This table collects calculated density of states near the Fermi level and work function for 9 films with (100) faces, obtained with PBEsol in GPAW.

```json
[
  {"crystal": "PtSi(100)", "crystal structure": "–", "film": "8 Å, Si at the surface", "DOS within 0.2 eV of the Fermi level (states/eV per atom)": 0.36, "work function (eV)": 5.01},
  {"crystal": "Ta3W3S2O10(100)", "crystal structure": "–", "film": "10 Å, S at the surface", "DOS within 0.2 eV of the Fermi level (states/eV per atom)": 0.46, "work function (eV)": 4.73},
  {"crystal": "Co3PtGe4(100)", "crystal structure": "–", "film": "11 Å, Pt at the surface", "DOS within 0.2 eV of the Fermi level (states/eV per atom)": 0.53, "work function (eV)": 5.21},
  {"crystal": "Hf2Ge3Pb(100)", "crystal structure": "–", "film": "8 Å, Pb at the surface", "DOS within 0.2 eV of the Fermi level (states/eV per atom)": 0.58, "work function (eV)": 4.29},
  {"crystal": "RuPb2(100)", "crystal structure": "rutile", "film": "6.7 Å", "DOS within 0.2 eV of the Fermi level (states/eV per atom)": 0.58, "work function (eV)": 4.06},
  {"crystal": "La2CdRh2(100)", "crystal structure": "P4/mbm", "film": "11.4 Å", "DOS within 0.2 eV of the Fermi level (states/eV per atom)": 0.59, "work function (eV)": 2.66},
  {"crystal": "Nb2Al3Ga3(100)", "crystal structure": "–", "film": "8 Å, Ga at the surface", "DOS within 0.2 eV of the Fermi level (states/eV per atom)": 0.65, "work function (eV)": 4.43},
  {"crystal": "Ti2Mo2CN(100)", "crystal structure": "I-4m2", "film": "4.2 Å", "DOS within 0.2 eV of the Fermi level (states/eV per atom)": 0.76, "work function (eV)": 3.97},
  {"crystal": "Y3AuPt(100)", "crystal structure": "–", "film": "8 Å, Pt at the surface", "DOS within 0.2 eV of the Fermi level (states/eV per atom)": 1.07, "work function (eV)": 3.42}
]
```

Crystals with a larger work function mostly have a lower density of states near the Fermi level, though not without exception. Against this tendency, Nb2Al3Ga3(100) combines a larger work function than RuPb2(100) (4.43 eV against 4.06 eV) with a density of states near the Fermi level that is higher (0.65 states/eV per atom against 0.58 states/eV per atom). The work function ranges from 2.66 eV for La2CdRh2(100) to 5.21 eV for Co3PtGe4(100).